Crystals of space group Imma that contain oxygen compared by band gap, shear modulus, longitudinal speed of sound and Poisson's ratio

For 9 crystals of space group Imma that contain oxygen, we calculated the band gap, shear modulus, longitudinal speed of sound and Poisson's ratio with PBEsol, using VASP, and collect the results here.

```
crystal   band gap (eV)  shear modulus (GPa)  longitudinal speed of sound (km/s)  Poisson's ratio
YAlO3             4.341               104.19                                 7.9            0.278
MgAlGaO4          3.897                88.33                                 8.3            0.294
ScAlO3            3.496                90.33                                 8.8            0.308
Y2HfTiO7          2.915               102.40                                 7.1            0.272
CdAl2O4           2.055                83.42                                 7.7            0.309
AlInO3            1.810               105.39                                 7.3            0.273
SnSO              0.809                37.63                                 4.8            0.250
SrPbO3            0.503                45.01                                 4.8            0.330
BaPbO3            0.246                40.08                                 4.5            0.342
```

On the whole, entries whose band gap is larger also show a higher longitudinal speed of sound. Compare YAlO3 and ScAlO3: YAlO3 has the larger band gap, 4.341 eV against 3.496 eV, yet its longitudinal speed of sound of 7.9 km/s is lower than the 8.8 km/s found for ScAlO3.

The largest band gap in the table belongs to YAlO3 (4.341 eV), the smallest to BaPbO3 (0.246 eV). For the 5 crystals that contain aluminium, the mean band gap is 3.120 eV, compared with 1.118 eV for all other entries.

As is usual for PBEsol, the calculated band gaps are likely smaller than measured ones.